The table below lists the band gap on the k-point mesh and maximum atomic spin moment of 10 crystals that contain fluorine, calculated with PBE+U in VASP. A gap below 0.1 eV counts as zero.

| crystal | gap on the k-point mesh (eV) | max. spin moment of an atom (μB) |
|---|---|---|
| NiTeO3F (P2_1/c) | 0.0 | 1.8 |
| NiCu2F4 (Imma) | 0.0 | 1.8 |
| CsMn2F6 (Fd-3m) | 0.0 | 4.4 |
| Cr4Cd3O6F6 (I-43m) | 2.1 | 3.1 |
| Rb2KVF6 (I4/mmm) | 2.5 | 1.9 |
| CsCrCoF6 (C2/m) | 2.6 | 2.9 |
| CsCrF4 (P-62m) | 3.0 | 2.9 |
| Ba2GaCoF9 (P2_1) | 3.5 | 2.8 |
| Na2VO3F (Pnma) | 3.6 | 0.0 |
| LiYCo2F8 (I422) | 3.7 | 2.8 |

Knowing the maximum atomic spin moment of a crystal in this table says little about its band gap on the k-point mesh. At one end of the maximum atomic spin moment range stands CsMn2F6 with 4.4 μB. At the other end stands Na2VO3F with 0.0 μB.

Calculations of this type do not establish that all of these crystals can be made, and some have never been more than a model.